The following 13 crystals of space group P4mm were calculated with PBEsol, using the unnamed plane-wave code. For each crystal the table shows the maximum atomic spin moment and formation energy.

```
crystal     max. spin moment of an atom (μB)  formation energy (eV/atom)
Al3CoAgPt                              0.630                      -0.541
Mn2FeNi3                               2.038                       0.029
CoNiPd2Pt2                             2.063                      -0.044
MnFeNiPt                               3.334                      -0.069
LuFeBC                                 1.355                      -0.233
GaCoCuRu                               1.105                       0.046
CoPtRhRu                               1.350                       0.017
ScMnBC                                 1.037                      -0.210
MnFe2Co                                2.572                       0.031
FeSbO3                                 3.422                      -1.156
MnCoPt6                                3.646                      -0.173
Al3Co3Ni2                              1.221                      -0.216
FeCo2Ni3                               2.457                      -0.003
```

The formation energy ranges from -1.156 eV/atom for FeSbO3 to 0.046 eV/atom for GaCoCuRu. The maximum atomic spin moment and the formation energy do not appear to be related in any clear way for these crystals.